Point defects in crystals that contain silicon and their maximum gap near the Fermi level and maximum atomic spin moment

We calculated the maximum gap near the Fermi level and maximum atomic spin moment of 17 point defects in crystals that contain silicon with r2SCAN, using the unnamed code, and collected the results in the table. Before these calculations, the structures had been relaxed with a different method, PBE.

| crystal | crystal structure | defect | max. gap near the Fermi level (eV) | max. spin moment of an atom (μB) |
|---|---|---|---|---|
| SnSiO4 | C222_1 | F-doped, cell of 24 atoms | 1.6 | 0.1 |
| Si3GeO8 | Immm | Fe-doped, cell of 36 atoms | 1.0 | 1.6 |
| HfSiO4 | I4_1/amd | As-doped, cell of 36 atoms | 2.0 | 0.2 |
| Mg2SiO4 | spinel | Cu-doped, cell of 56 atoms | 3.6 | 0.7 |
| LuScSi2O7 | C2 | Ca-doped, cell of 44 atoms | 5.0 | 0.1 |
| TiSi2O6 | C2 | F-doped, cell of 36 atoms | 3.4 | 0.6 |
| ZnSiN2 | Pna2_1 | Bi-doped, cell of 32 atoms | 1.3 | 0.2 |
| TiSiO4 | P2 | Al-doped, cell of 36 atoms | 4.1 | 0.1 |
| In2SiGeO7 | Cm | Hg-doped, cell of 44 atoms | 2.2 | 0.2 |
| SiO2 | P1 | Al-doped, cell of 48 atoms | 6.0 | 0.3 |
| VCoSi | half-Heusler | Si-on-V antisite, cell of 24 atoms | 0.7 | 0.1 |
| MgHfSi2O7 | C2 | Ga-doped, cell of 33 atoms | 5.3 | 0.1 |
| SiC | P6_3mc | C vacancy (site 2 of 2), cell of 71 atoms | 1.2 | 0.1 |
| SiGeSnN4 | Pm | Al-doped, cell of 28 atoms | 2.1 | 0.2 |
| Si3Ge3N8 | Cc | Bi-doped, cell of 28 atoms | 1.1 | 0.2 |
| Si3N4 | P31c | S-doped, cell of 28 atoms | 2.4 | 0.1 |
| Mg2SiGeO6 | R3 | Mg-on-Si antisite, cell of 40 atoms | 5.0 | 0.2 |

The maximum gap near the Fermi level does not follow the maximum atomic spin moment in any clear way here. Start with the extremes: the maximum gap near the Fermi level is largest for Al-doped SiO2, at 6.0 eV, and smallest for the Si-on-V antisite in VCoSi, at 0.7 eV. Mean maximum gap near the Fermi level: 4.6 eV for the 3 crystals that contain magnesium, 2.4 eV for all others.